**Work function and density of states near the Fermi level computed for sheets that contain sulfur**

Listed below are 13 sheets that contain sulfur together with their work function and density of states near the Fermi level. All values were obtained from LDA calculations performed in VASP 6.6.1. Prior to these calculations, all structures had been relaxed using PBE+D3(BJ).

| crystal | form | work function (eV) | DOS within 0.2 eV of the Fermi level (states/eV per atom) |
|---|---|---|---|
| ReMoS4 | 4 layers | 4.68 | 0.47 |
| ReSeS | single layer | 4.54 | 0.54 |
| NbMo2S6 | 2 layers | 6.28 | 0.44 |
| Ti4Te6SeS | single layer | 5.13 | 0.48 |
| Hf3TaSe5S3 | 2 layers | 5.37 | 0.29 |
| TaPtSeS3 | 2 layers | 5.19 | 0.60 |
| TiS2 | 4 layers | 6.07 | 0.20 |
| TiTaSe2S2 | 2 layers | 5.37 | 0.46 |
| TiSnS4 | single layer | 6.49 | 0.16 |
| VSnSeS3 | 2 layers | 5.80 | 0.55 |
| HfTeS | parallel, S over Hf | 5.51 | 0.35 |
| Fe2TeS | single layer | 4.60 | 0.74 |
| TiSeS | 4 layers | 5.73 | 0.28 |

Values of the density of states near the Fermi level lie between 0.16 states/eV per atom, for TiSnS4, and 0.74 states/eV per atom, for Fe2TeS. The density of states near the Fermi level and the work function broadly move in opposite directions: where the density of states near the Fermi level is higher, the work function is usually smaller. The tendency does not hold for VSnSeS3 and Hf3TaSe5S3. Although the density of states near the Fermi level of VSnSeS3 is higher (0.55 states/eV per atom compared with 0.29 states/eV per atom), its work function, 5.80 eV, is larger than that of Hf3TaSe5S3, 5.37 eV. ReSeS and VSnSeS3 differ little in the density of states near the Fermi level, at 0.54 states/eV per atom and 0.55 states/eV per atom, but their work function, 4.54 eV and 5.80 eV, is distinctly different.